Elastic constant C44, elastic constant C13 and maximum zone-centre phonon frequency without LO shift for crystals of space group R3

11 crystals of space group R3, each with its elastic constant C44, elastic constant C13 and maximum zone-centre phonon frequency without LO shift. The numbers come from my PET-OMat-S calculations in UPET 0.3.1.

```json
[
  {"crystal": "Si3Ge3N8", "C44 (GPa)": 108.41, "C13 (GPa)": 108, "max. phonon at Γ, no LO shift (cm⁻¹)": 878.0},
  {"crystal": "Ge7C5", "C44 (GPa)": 72.65, "C13 (GPa)": 19, "max. phonon at Γ, no LO shift (cm⁻¹)": 835.0},
  {"crystal": "TiMnAl2O6", "C44 (GPa)": 79.03, "C13 (GPa)": 100, "max. phonon at Γ, no LO shift (cm⁻¹)": 728.8},
  {"crystal": "TiAl2BiO6", "C44 (GPa)": 69.49, "C13 (GPa)": 81, "max. phonon at Γ, no LO shift (cm⁻¹)": 678.4},
  {"crystal": "SrMnFeAsO6", "C44 (GPa)": 59.15, "C13 (GPa)": 39, "max. phonon at Γ, no LO shift (cm⁻¹)": 639.6},
  {"crystal": "Sc2AlBiO6", "C44 (GPa)": 66.55, "C13 (GPa)": 106, "max. phonon at Γ, no LO shift (cm⁻¹)": 632.7},
  {"crystal": "SrScMnFeO6", "C44 (GPa)": 72.45, "C13 (GPa)": 82, "max. phonon at Γ, no LO shift (cm⁻¹)": 612.2},
  {"crystal": "ScIn3O6", "C44 (GPa)": 61.52, "C13 (GPa)": 103, "max. phonon at Γ, no LO shift (cm⁻¹)": 582.4},
  {"crystal": "BaHfTi2O6", "C44 (GPa)": 39.85, "C13 (GPa)": 92, "max. phonon at Γ, no LO shift (cm⁻¹)": 563.3},
  {"crystal": "AlGa5Sb3As3", "C44 (GPa)": 24.76, "C13 (GPa)": 20, "max. phonon at Γ, no LO shift (cm⁻¹)": 333.6},
  {"crystal": "Ta3Co3RuGe", "C44 (GPa)": 33.28, "C13 (GPa)": 169, "max. phonon at Γ, no LO shift (cm⁻¹)": 198.4}
]
```

A higher maximum zone-centre phonon frequency without LO shift tends to go with a higher elastic constant C44, though not in every case. SrMnFeAsO6 and SrScMnFeO6 go against this. SrMnFeAsO6 has the higher maximum zone-centre phonon frequency without LO shift (639.6 cm⁻¹ against 612.2 cm⁻¹), yet its elastic constant C44 is lower: 59.15 GPa against 72.45 GPa. The maximum zone-centre phonon frequency without LO shift ranges from 198.4 cm⁻¹ for Ta3Co3RuGe to 878.0 cm⁻¹ for Si3Ge3N8.